Below are the net spin moment per atom and band gap of 8 crystals that contain cadmium. All values were calculated with PBE using GPAW. For the geometry, we relied on structures relaxed earlier with PBEsol.

```
crystal                net moment per atom (μB)  band gap (eV)
MnCdTe2 (Cm)                              0.000          0.975
Al4CdCuO8 (F-43m)                         0.071          0.000
Na4ZnCdFe2As4 (I-42m)                     0.542          0.000
CdFe4P4S (I4/mmm)                         0.344          0.000
MnCdTe2 (R3m)                             1.248          0.197
MnBe3CdAu3 (R3)                           0.000          0.000
MnCdAu2Cl6 (R3)                           0.500          1.236
MnCdCu2Cl6 (R3)                           0.500          1.560
```

Across these crystals, the net spin moment per atom does not follow the band gap in any obvious direction. Averaged over the 5 crystals that contain manganese, the band gap is 0.794 eV. The other crystals average 0.000 eV.

Not every crystal in this list is known to be makeable, and calculations like these cannot tell us. Some exist only on paper.